The table below lists the elastic constant C11 and shear modulus of 17 crystals of two elements. All values were calculated with rVV10 in the unnamed code.

| crystal | C11 (GPa) | shear modulus (GPa) |
|---|---|---|
| HgI2 (P4_2/nmc) | 30.81 | 5.2 |
| PbBr2 (P3m1) | 31.06 | 7.5 |
| PbCl2 (P3m1) | 40.18 | 7.7 |
| GeCl2 (CdI2 type) | 49.83 | 10.7 |
| YI (P-3m1) | 51.48 | 10.7 |
| MnCl2 (CdI2 type) | 65.70 | 12.3 |
| PbO (P4/nmm) | 66.54 | 12.5 |
| ZnCl2 (R-3m) | 73.70 | 12.2 |
| VCl2 (CdI2 type) | 83.30 | 15.8 |
| GeSe (R3m) | 91.59 | 22.2 |
| PdSe2 (Pa-3) | 97.12 | 17.0 |
| MoTe2 (P6_3/mmc) | 113.13 | 26.4 |
| YCu (CsCl type) | 116.65 | 34.5 |
| NbSe2 (P6_3/mmc) | 131.26 | 18.6 |
| NiSe2 (P6_3mc) | 131.81 | 16.6 |
| ThC (rock salt) | 219.39 | 72.7 |
| NiO2 (CdI2 type) | 342.74 | 46.5 |

There is a general tendency for a higher shear modulus to go with a higher elastic constant C11. Do not expect it to hold for every pair. There are exceptions, GeSe among them. Its shear modulus (22.2 GPa) is higher than that of NiSe2 (16.6 GPa), while its elastic constant C11 (91.59 GPa) is lower than that of NiSe2 (131.81 GPa). The same kind of exception appears for MoTe2 and NbSe2. The shear modulus of MoTe2 is higher (26.4 GPa against 18.6 GPa for NbSe2), and still its elastic constant C11 is lower, with 113.13 GPa compared with 131.26 GPa. The highest elastic constant C11 in the table belongs to NiO2, at 342.74 GPa. At the other end, HgI2 has the lowest elastic constant C11, at 30.81 GPa. The 3 crystals that contain lead have a mean elastic constant C11 of 45.93 GPa. The others average 114.18 GPa.